# Reading a table of band gaps for crystals that contain oxygen

We calculated the band gaps of 11 crystals that contain oxygen with PBEsol, running the calculations in FLEUR. The table gathers the results. The geometry of each crystal comes from an earlier relaxation with PBE, a separate method. The mean atomic mass was not calculated in the usual sense. You can get it from the formula alone. It is common for PBEsol to give band gaps below the measured values.

| crystal | structure | band gap (eV) | mean atomic mass (u) |
|---|---|---|---|
| MgO | rock salt | 4.40 | 20 |
| ZnBeO2 | P3m1 | 2.08 | 27 |
| NiCu2O4 | I4_1/a | 0.00 | 36 |
| Sr2TiSnO6 | C2/m | 2.81 | 44 |
| GaInO3 | R-3 | 1.44 | 47 |
| GeSnO3 | Amm2 | 0.93 | 48 |
| HfZn4SnO8 | P2/m | 1.46 | 49 |
| Ba2MnMoO6 | Fm-3m | 0.00 | 52 |
| TaAsO4 | Cmmm | 1.02 | 53 |
| CuAuO2 | R-3m | 0.00 | 73 |
| Tl2CO | P3m1 | 0.00 | 109 |

There is a tendency here, though not a strict law. A larger band gap generally goes with a lower mean atomic mass. The trend breaks for HfZn4SnO8 and NiCu2O4: HfZn4SnO8 has a larger band gap (1.46 eV, against 0.00 eV for NiCu2O4), but the mean atomic mass of HfZn4SnO8 is higher, at 49 u against 36 u.